### Crystals of space group P4/mmm that contain copper: mean nearest-neighbour distance, degree of spin polarisation near the Fermi level, net spin moment per atom and Fermi velocity

This screening covers 7 crystals of space group P4/mmm that contain copper. For each crystal, the mean nearest-neighbour distance, degree of spin polarisation near the Fermi level, net spin moment per atom and Fermi velocity were computed at the PBE level using GPAW.

\begin{tabular}{lrrrr}
\hline
crystal & mean nearest-neighbour distance (Å) & degree of spin polarisation (\%) & net moment per atom (μB) & mean Fermi velocity (×10⁵ m/s) \\
\hline
Co2Cu & 2.3838 & 80 & 1.194 & 2.4 \\
Co3Cu & 2.4821 & 72 & 1.237 & 2.9 \\
Fe2NiCu & 2.5230 & 52 & 1.504 & 3.8 \\
Mn2ZnCu & 2.5877 & 60 & 1.680 & 2.7 \\
MnZn2Cu & 2.6232 & 33 & 0.677 & 5.3 \\
CoCu2Sn & 2.6354 & 9 & 0.090 & 3.7 \\
Ti2AlCu & 2.7558 & 13 & 0.266 & 3.0 \\
\hline
\end{tabular}

Of all crystals listed, MnZn2Cu has the highest Fermi velocity (5.3 ×10⁵ m/s). Co2Cu has the lowest Fermi velocity (2.4 ×10⁵ m/s). Fermi velocity and degree of spin polarisation near the Fermi level tend to move in opposite directions. Where the Fermi velocity is higher, the degree of spin polarisation near the Fermi level is usually lower. Compare Fe2NiCu with Ti2AlCu. The Fermi velocity is 3.8 ×10⁵ m/s for Fe2NiCu and 3.0 ×10⁵ m/s for Ti2AlCu. The degree of spin polarisation near the Fermi level, however, is 52 % for Fe2NiCu and 13 % for Ti2AlCu, so that of Fe2NiCu is higher.